Calculated density and formation energy of crystals that contain aluminium

For 18 crystals that contain aluminium, the density and formation energy were computed at the PET-MAD-S 1.6 level with UPET. The results are collected in the table. The mean atomic mass given in the table is derived from the formula, not from the calculations.

<table>
<tr><th>crystal</th><th>structure</th><th>density (g/cm³)</th><th>formation energy (eV/atom)</th><th>mean atomic mass (u)</th></tr>
<tr><td>Ti2NbAl10W3</td><td>P4mm</td><td>6.8</td><td>-0.2470</td><td>63.1</td></tr>
<tr><td>AlIn5N6</td><td>P3m1</td><td>6.5</td><td>-0.3130</td><td>57.1</td></tr>
<tr><td>AlCd</td><td>Fd-3m</td><td>5.9</td><td>0.2400</td><td>69.7</td></tr>
<tr><td>AlCu</td><td>P-1</td><td>5.5</td><td>-0.2293</td><td>45.3</td></tr>
<tr><td>Y3AlN4</td><td>Cmmm</td><td>5.5</td><td>-1.6410</td><td>43.7</td></tr>
<tr><td>ZnAlGe</td><td>P4mm</td><td>5.2</td><td>0.2200</td><td>55.0</td></tr>
<tr><td>AlGa2N3</td><td>R3</td><td>5.2</td><td>-1.0000</td><td>34.7</td></tr>
<tr><td>AlIn5As5P</td><td>Pm</td><td>5.2</td><td>-0.4071</td><td>83.9</td></tr>
<tr><td>Sc3Al2InN6</td><td>C2</td><td>5.1</td><td>-1.5056</td><td>32.3</td></tr>
<tr><td>Al2GaInSb4</td><td>P-4m2</td><td>4.9</td><td>-0.2390</td><td>90.7</td></tr>
<tr><td>Al3Ga2Sb5</td><td>Imm2</td><td>4.7</td><td>-0.2511</td><td>82.9</td></tr>
<tr><td>YAl5N6</td><td>C2/m</td><td>4.6</td><td>-1.4003</td><td>25.7</td></tr>
<tr><td>Mg4AlIn3</td><td>R-3m</td><td>4.5</td><td>-0.0706</td><td>58.6</td></tr>
<tr><td>Al4Sb3As</td><td>P-43m</td><td>4.1</td><td>-0.3258</td><td>68.5</td></tr>
<tr><td>AlGa5P6</td><td>Cm</td><td>3.8</td><td>-0.5562</td><td>46.8</td></tr>
<tr><td>Al2GaAs2P</td><td>Imm2</td><td>3.8</td><td>-0.5857</td><td>50.8</td></tr>
<tr><td>ScAl2N3</td><td>Cm</td><td>3.4</td><td>-1.6818</td><td>23.5</td></tr>
<tr><td>KAlF4</td><td>P4/mbm</td><td>3.0</td><td>-3.6656</td><td>23.7</td></tr>
</table>

The formation energy is mostly higher where the mean atomic mass is higher. This tendency is not followed by AlIn5As5P and ZnAlGe. Although AlIn5As5P has the higher mean atomic mass (83.9 u against 55.0 u), its formation energy is lower (-0.4071 eV/atom against 0.2200 eV/atom). Although ScAl2N3 and KAlF4 have almost equal mean atomic masses, 23.5 u and 23.7 u, their formation energies are clearly different, at -1.6818 eV/atom and -3.6656 eV/atom. The highest formation energy in the table is found for AlCd (0.2400 eV/atom), the lowest for KAlF4 (-3.6656 eV/atom).